**Crystals of four elements: mean nearest-neighbour distance, elastic constant C33 and Young's modulus**

Listed below are 7 crystals of four elements with their mean nearest-neighbour distance, elastic constant C33 and Young's modulus, as obtained from MACE-MPA-0 calculations in MACE 0.3.16.

```json
[
  {"crystal": "VW2Mo3C6", "structure": "P3m1", "mean nearest-neighbour distance (Å)": 2.168, "C33 (GPa)": 829, "Young's modulus (GPa)": 489.1},
  {"crystal": "TiNb2CN2", "structure": "I4/mmm", "mean nearest-neighbour distance (Å)": 2.131, "C33 (GPa)": 456, "Young's modulus (GPa)": 258.5},
  {"crystal": "YSc2AlN4", "structure": "R-3m", "mean nearest-neighbour distance (Å)": 2.239, "C33 (GPa)": 400, "Young's modulus (GPa)": 297.1},
  {"crystal": "Rb2TaNbO6", "structure": "P4/mmm", "mean nearest-neighbour distance (Å)": 2.209, "C33 (GPa)": 345, "Young's modulus (GPa)": 276.9},
  {"crystal": "Al2FeRuO6", "structure": "R3", "mean nearest-neighbour distance (Å)": 1.916, "C33 (GPa)": 247, "Young's modulus (GPa)": 187.8},
  {"crystal": "ZrZnB2O6", "structure": "R-3", "mean nearest-neighbour distance (Å)": 1.540, "C33 (GPa)": 162, "Young's modulus (GPa)": 159.3},
  {"crystal": "Al3CuP2S2", "structure": "P-4m2", "mean nearest-neighbour distance (Å)": 2.337, "C33 (GPa)": 105, "Young's modulus (GPa)": 89.2}
]
```

The elastic constant C33 ranges from 105 GPa for Al3CuP2S2 to 829 GPa for VW2Mo3C6. For most crystals in the table, a higher Young's modulus is accompanied by a higher elastic constant C33. One deviation is found for YSc2AlN4 and TiNb2CN2. The Young's modulus is 297.1 GPa for YSc2AlN4 and 258.5 GPa for TiNb2CN2, while the elastic constant C33 is 400 GPa and 456 GPa, so the elastic constant C33 of YSc2AlN4 is lower despite its higher Young's modulus.